This table lists 14 crystals of space group P3m1 together with their mean nearest-neighbour distance, bulk modulus and longitudinal speed of sound, each computed with PBE as implemented in VASP.

```
crystal,mean nearest-neighbour distance (Å),bulk modulus (GPa),longitudinal speed of sound (km/s)
Hg4Te3Se,2.8192,35,2.6
Hg3TeSeS,2.6833,40,2.8
MgCd3Te2Se2,2.7341,39,3.4
Cd2SeS,2.6001,49,3.7
AlInAs2,2.5317,57,4.6
Ga3AsP2,2.3982,70,5.5
Al3SbAsP,2.4734,63,5.7
AlWCN,1.9682,211,6.2
Al3SbP2,2.4303,67,6.2
Al2InP3,2.4068,74,6.3
InAlN2,1.9921,150,6.8
Al3NiCu,2.4465,119,7.0
YScInN3,2.3319,170,7.0
AlMoN2,1.9209,207,7.4
```

The mean nearest-neighbour distance is largest for Hg4Te3Se, at 2.8192 Å, and smallest for AlMoN2, at 1.9209 Å. The mean nearest-neighbour distance and the bulk modulus broadly move in opposite directions: where the former is larger, the latter is usually lower. Comparing Al3NiCu with Ga3AsP2 illustrates a departure from the trend. With a mean nearest-neighbour distance of 2.4465 Å against 2.3982 Å, Al3NiCu might be expected to follow the pattern, yet its bulk modulus of 119 GPa is higher than the 70 GPa found for Ga3AsP2.